The table lists the calculated minimum direct gap and lattice parameter a of 7 crystals of space group Imm2 that contain selenium, obtained with LDA in GPAW. Unlike the other columns, the mean atomic mass follows directly from the formula.

| crystal | minimum direct gap (eV) | mean atomic mass (u) | a (Å) |
|---|---|---|---|
| Sc2GeTe2Se2 | 0.158 | 82.24 | 5.5389 |
| Li2Bi2Se3S | 0.590 | 87.60 | 5.6048 |
| Na2Bi2Se3S | 0.650 | 91.61 | 5.7166 |
| Pb4Se3S | 0.917 | 137.22 | 5.0372 |
| MgZn2Se3 | 1.644 | 65.33 | 3.9933 |
| Zn3SeS2 | 1.767 | 56.54 | 3.7994 |
| Mg3Te2Se | 2.143 | 67.85 | 4.3853 |

Where the lattice parameter a is larger, the mean atomic mass is mostly higher as well. Compared with Pb4Se3S, Li2Bi2Se3S has the larger lattice parameter a (5.6048 Å against 5.0372 Å), yet its mean atomic mass is lower, at 87.60 u against 137.22 u. Of all entries, Na2Bi2Se3S has the largest lattice parameter a and Zn3SeS2 the smallest lattice parameter a, with 5.7166 Å and 3.7994 Å.